The distance to the site's neighbours and change in volume per atom in the following table are calculated values. They were obtained with r2SCAN in the unnamed plane-wave code for 16 point defects in crystals that contain tin.

```json
[
  {"crystal": "GeSn2Te4", "crystal structure": "P-1", "defect": "Bi-doped, cell of 35 atoms", "mean distance to neighbours (Å)": 3.138, "change in volume (%)": 0.848},
  {"crystal": "SnTe", "crystal structure": "rock salt", "defect": "12.5% S", "mean distance to neighbours (Å)": 3.113, "change in volume (%)": -0.286},
  {"crystal": "SnSe", "crystal structure": "rock salt", "defect": "25% Bi", "mean distance to neighbours (Å)": 3.028, "change in volume (%)": 1.926},
  {"crystal": "Sn5Se7", "crystal structure": "C2/m", "defect": "6.67% Bi", "mean distance to neighbours (Å)": 2.784, "change in volume (%)": -0.377},
  {"crystal": "SiGe6Sn5", "crystal structure": "P31m", "defect": "As-doped, cell of 36 atoms", "mean distance to neighbours (Å)": 2.671, "change in volume (%)": 0.718},
  {"crystal": "CuSn", "crystal structure": "NiAs type", "defect": "Fe-doped, cell of 32 atoms", "mean distance to neighbours (Å)": 2.646, "change in volume (%)": -0.029},
  {"crystal": "Si9Sn5", "crystal structure": "R3m", "defect": "In-doped, cell of 42 atoms", "mean distance to neighbours (Å)": 2.612, "change in volume (%)": -0.127},
  {"crystal": "TiSnS4", "crystal structure": "Imma", "defect": "Sb-doped, cell of 36 atoms", "mean distance to neighbours (Å)": 2.573, "change in volume (%)": 0.312},
  {"crystal": "ZnSnAs2", "crystal structure": "I-42d", "defect": "S-doped, cell of 32 atoms", "mean distance to neighbours (Å)": 2.549, "change in volume (%)": 0.264},
  {"crystal": "ZnIn2SnAs4", "crystal structure": "I-42m", "defect": "Ga-doped, cell of 32 atoms", "mean distance to neighbours (Å)": 2.486, "change in volume (%)": 1.007},
  {"crystal": "ZnCuAgSnSe4", "crystal structure": "I-4", "defect": "Ge-doped, cell of 32 atoms", "mean distance to neighbours (Å)": 2.425, "change in volume (%)": -1.373},
  {"crystal": "Si2GeSnC2", "crystal structure": "P3m1", "defect": "16.7% Bi", "mean distance to neighbours (Å)": 2.383, "change in volume (%)": 1.609},
  {"crystal": "CuAgHgSnS4", "crystal structure": "I-4", "defect": "Zn-doped, cell of 64 atoms", "mean distance to neighbours (Å)": 2.346, "change in volume (%)": 0.738},
  {"crystal": "CdAg2SnSeS3", "crystal structure": "Cm", "defect": "Co-doped, cell of 32 atoms", "mean distance to neighbours (Å)": 2.336, "change in volume (%)": -1.659},
  {"crystal": "SnS", "crystal structure": "Pnma", "defect": "Be-doped, cell of 32 atoms", "mean distance to neighbours (Å)": 2.038, "change in volume (%)": -0.442},
  {"crystal": "Ge2SnO6", "crystal structure": "C2", "defect": "Ta-doped, cell of 36 atoms", "mean distance to neighbours (Å)": 1.848, "change in volume (%)": 2.459}
]
```

The distance to the site's neighbours ranges from 1.848 Å for Ta-doped Ge2SnO6 to 3.138 Å for Bi-doped GeSn2Te4. The change in volume per atom and the distance to the site's neighbours vary here without any evident relation to each other. Averaged over the 4 crystals that contain sulfur, the distance to the site's neighbours comes to 2.323 Å. The other crystals average 2.640 Å.